# A computational survey of electron affinity and ionisation energy in sheets that contain bismuth

Using VASP 6.6.1 at the PBE+D4 level, I obtained the electron affinity and ionisation energy for 6 sheets that contain bismuth, as tabulated below.

| crystal | form | electron affinity (eV) | ionisation energy (eV) |
|---|---|---|---|
| Bi2S3 | single layer | 5.267 | 6.407 |
| Bi2Se2S | turned 180°, Se over Bi | 5.049 | 5.636 |
| Bi2Se3 | parallel, Se over Bi | 5.021 | 5.630 |
| BiClO | single layer | 4.642 | 7.422 |
| Bi2Te2Se | 3 layers | 4.634 | 5.022 |
| Bi2Te3 | 3 layers | 4.460 | 4.920 |

In general, the electron affinity is larger where the ionisation energy is higher, although the trend is not strict. An exception: BiClO has a higher ionisation energy than Bi2Se2S (7.422 eV against 5.636 eV), yet its electron affinity of 4.642 eV is smaller than the 5.049 eV of Bi2Se2S. BiClO shows the highest ionisation energy in the table, 7.422 eV, while Bi2Te3 shows the lowest, 4.920 eV.